**Table of effective hole mass and bulk modulus for crystals that contain oxygen**

The effective hole mass and bulk modulus shown for these 13 crystals that contain oxygen come from PBEsol calculations run in GPAW 26.7.0.

| crystal | structure | hole mass (mₑ) | bulk modulus (GPa) |
|---|---|---|---|
| BaO | rock salt | 0.974 | 77.0 |
| Na4WMoO8 | F-43m | 5.209 | 57.2 |
| HfSi2GeO8 | Pm | 1.618 | 259.4 |
| HfSnO4 | Cmmm | 1.681 | 209.3 |
| ZrHfTiSiO8 | Imm2 | 1.782 | 224.8 |
| K3NaTe2O6 | P-3 | 1.927 | 27.6 |
| LuNbO4 | I4_1/amd | 1.452 | 143.1 |
| BaSrHfTiO6 | F-43m | 1.180 | 177.9 |
| RbKSn2O3 | R-3m | 0.190 | 28.2 |
| TiSiN2O | Cc | 1.911 | 102.7 |
| Mg4SeO3 | Pm-3m | 0.621 | 109.2 |
| LuTa2AlO8 | Immm | 0.906 | 199.4 |
| K2Y2SO3 | Pm | 0.704 | 64.1 |

HfSi2GeO8 has the highest bulk modulus in the table (259.4 GPa). The lowest belongs to K3NaTe2O6 (27.6 GPa). The bulk modulus does not follow the effective hole mass in any clear way here. A mean bulk modulus of 217.8 GPa holds for the 4 crystals that contain hafnium, and one of 89.8 GPa for the others.